**Densities of states near the Fermi level of crystals of space group P3m1: calculated values**

The table below lists the densities of states near the Fermi level of 10 crystals of space group P3m1, as they were calculated with LDA+SOC in GPAW. Relaxation of the crystal structures had been carried out earlier, with r2SCAN. The mean atomic mass was not a result of the calculations. It followed directly from the formula.

<table>
<tr><th>crystal</th><th>DOS within 0.2 eV of the Fermi level (states/eV per atom)</th><th>mean atomic mass (u)</th></tr>
<tr><td>Ni2Ir3RuSi3</td><td>0.676</td><td>98</td></tr>
<tr><td>TiNb2CN2</td><td>0.461</td><td>46</td></tr>
<tr><td>HfNb2CN2</td><td>0.430</td><td>67</td></tr>
<tr><td>CuAg2Sn</td><td>0.352</td><td>99</td></tr>
<tr><td>Ag2AuSn</td><td>0.319</td><td>133</td></tr>
<tr><td>Zn3TeSeS</td><td>0.248</td><td>72</td></tr>
<tr><td>Cd3TeSeS</td><td>0.234</td><td>96</td></tr>
<tr><td>Ge3C</td><td>0.189</td><td>57</td></tr>
<tr><td>Ge3Sn</td><td>0.103</td><td>84</td></tr>
<tr><td>GaInAsN</td><td>0.097</td><td>68</td></tr>
</table>

In this table, knowing the mean atomic mass of a crystal said little about its density of states near the Fermi level. The crystals HfNb2CN2 and GaInAsN had nearly the same mean atomic mass, 67 u and 68 u, but clearly different values of the density of states near the Fermi level: 0.430 states/eV per atom and 0.097 states/eV per atom. The density of states near the Fermi level ranged from 0.097 states/eV per atom for GaInAsN to 0.676 states/eV per atom for Ni2Ir3RuSi3.